This table gives calculated distance to the site's neighbours and change in volume per atom of 6 point defects in crystals that contain lithium. The calculations were done with PBEsol in ABINIT.

```
crystal    crystal structure                      defect  mean distance to neighbours (Å)  change in volume (%)
LiI                rock salt  Br-doped, cell of 32 atoms                           2.8179                −1.334
Na2LiF4               spinel                      25% In                           2.0953                 0.016
RbLiTa2O6               Pmm2                     16.7% F                           2.2547                 3.005
LiH                rock salt  Hg-doped, cell of 54 atoms                           2.2239                 4.451
Li3BiO4                 P2/c                     12.5% F                           2.3069                 4.691
LiF                rock salt  Cd-doped, cell of 32 atoms                           2.3270                11.115
```

Br-doped LiI has the largest distance to the site's neighbours in the table (2.8179 Å), and Na2LiF4 with 25% In has the smallest distance to the site's neighbours (2.0953 Å). Knowing the change in volume per atom of a crystal in this table says little about its distance to the site's neighbours.